**Work function, mean nearest-neighbour distance and surface energy calculated for films with (10-10) faces**

Using GPAW 26.7.0, we computed the work function, mean nearest-neighbour distance and surface energy of 10 films with (10-10) faces at the PBE level. The results are listed in the table.

| crystal | crystal structure | film | work function (eV) | mean nearest-neighbour distance (Å) | surface energy (J/m²) |
|---|---|---|---|---|---|
| Ta2V3Si(10-10) | P6_3/mmc | 12.8 Å | 4.3 | 2.555 | 2.732 |
| BaCu(10-10) | P6_3/mmc | 7.8 Å | 2.7 | 2.846 | 0.566 |
| Li5Bi(10-10) | R32 | 6.1 Å | 2.9 | 2.831 | 0.363 |
| HfTa2C3(10-10) | P-3m1 | 11.1 Å | 4.4 | 2.126 | 3.683 |
| CrTe(10-10) | NiAs type | 3.6 Å | 4.6 | 2.805 | 0.371 |
| CuAuGe2(10-10) | P-3m1 | 10.3 Å | 4.5 | 2.533 | 0.634 |
| TaN(10-10) | NiAs type | 7.6 Å | 4.4 | 2.175 | 2.182 |
| InTe(10-10) | NiAs type | 3.7 Å | 4.1 | 2.998 | 0.258 |
| Al(10-10) | hcp | 7.4 Å | 4.2 | 2.848 | 0.803 |
| AlCu(10-10) | R-3m | 6.4 Å | 4.3 | 2.517 | 0.973 |

- Values of the mean nearest-neighbour distance span the interval between 2.126 Å, found for HfTa2C3(10-10), and 2.998 Å, found for InTe(10-10).
- The mean nearest-neighbour distance and the surface energy are inversely correlated: where the mean nearest-neighbour distance is larger, the surface energy is usually lower.
- This trend is not without exceptions. Al(10-10) has a larger mean nearest-neighbour distance than CrTe(10-10) (2.848 Å against 2.805 Å), yet its surface energy is higher (0.803 J/m² against 0.371 J/m²).
- Ta2V3Si(10-10) and CuAuGe2(10-10) have nearly the same mean nearest-neighbour distance (2.555 Å and 2.533 Å) but clearly different values of the surface energy (2.732 J/m² and 0.634 J/m²).